## Point defects in crystals that contain aluminium and their distance to the site's neighbours and change in volume per atom

Each row is one of 13 point defects in crystals that contain aluminium, and the columns give its distance to the site's neighbours and change in volume per atom as calculated with PET-OMAD-S using UPET.

| crystal | crystal structure | defect | mean distance to neighbours (Å) | change in volume (%) |
|---|---|---|---|---|
| Al3CuAg | P3m1 | Pb-doped, cell of 45 atoms | 3.1305 | 2.7 |
| TiNbAlC | P-6m2 | Ge-doped, +0.5% biaxial strain in the (0001) plane, cell of 32 atoms | 2.9385 | -0.7 |
| TiAl2 | Cmmm | Sc-doped, cell of 36 atoms | 2.8538 | 1.1 |
| Ta3Al2W3 | R32 | 25% Si | 2.7923 | -1.0 |
| Al3Ru2 | I4/mmm | 16.7% Ga | 2.7701 | 0.1 |
| AlGaIn2Sb4 | P-42m | 25% Mg | 2.7523 | -0.5 |
| Ta6AlSiC4 | P-6m2 | As-doped, cell of 48 atoms | 2.6668 | 0.3 |
| BaAl4 | I4/mmm | 5% Si | 2.6163 | -0.5 |
| Al4GaAs5 | Cm | 12.5% Cd | 2.5955 | 2.1 |
| Al5GaAs3P3 | P3m1 | 8.33% S | 2.4493 | -0.7 |
| Ti3Ta3Al2C4 | P3m1 | 8.33% Ag | 2.4299 | 0.4 |
| AlGa2N3 | Immm | 16.7% C | 2.1026 | 2.3 |
| AlAgO2 | Pna2_1 | Ga-doped, cell of 32 atoms | 1.8438 | 0.9 |

In this table, distance to the site's neighbours and change in volume per atom show no clear relation. For BaAl4 with 5% Si the distance to the site's neighbours is 2.6163 Å and the change in volume per atom -0.5 %. For Al4GaAs5 with 12.5% Cd these are 2.5955 Å and 2.1 %: nearly the same distance to the site's neighbours, clearly different change in volume per atom.